The table below lists the volume per atom and electron mean free path at 300 K of 14 crystals that contain nitrogen, all calculated with r2SCAN in the unnamed plane-wave code.

```
crystal	structure	volume per atom (Å³)	electron mean free path at 300 K (nm)
Ti2SiN	R3m	12.2	12.32
ZrNbCN	R3m	11.7	3.08
HfNbV2N4	P3m1	9.8	7.57
Hf4BN3	Pm-3m	12.1	6.55
V2W3N5	P-6m2	9.6	4.25
TiNbCN	R3m	10.4	3.84
VMoN	Imma	11.2	4.59
Ca3SnN	Pm-3m	23.3	4.57
Zr3TiN4	Pm-3m	11.5	3.03
Ti3VAl2N2	P3m1	12.7	5.28
TaNb2CN2	P3m1	11.0	6.98
TaMo2CN2	P-6m2	10.4	9.44
Sc3AlN	Pm-3m	17.1	8.72
HfTiCN	R3m	11.0	6.93
```

The longest electron mean free path at 300 K in this table is that of Ti2SiN, 12.32 nm, while the shortest is that of Zr3TiN4, 3.03 nm. For these crystals, the volume per atom and the electron mean free path at 300 K do not appear to be related in any clear way. Although Ti2SiN and Hf4BN3 are almost level in volume per atom (12.2 Å³ against 12.1 Å³), the electron mean free path at 300 K of Ti2SiN is 12.32 nm and that of Hf4BN3 is 6.55 nm.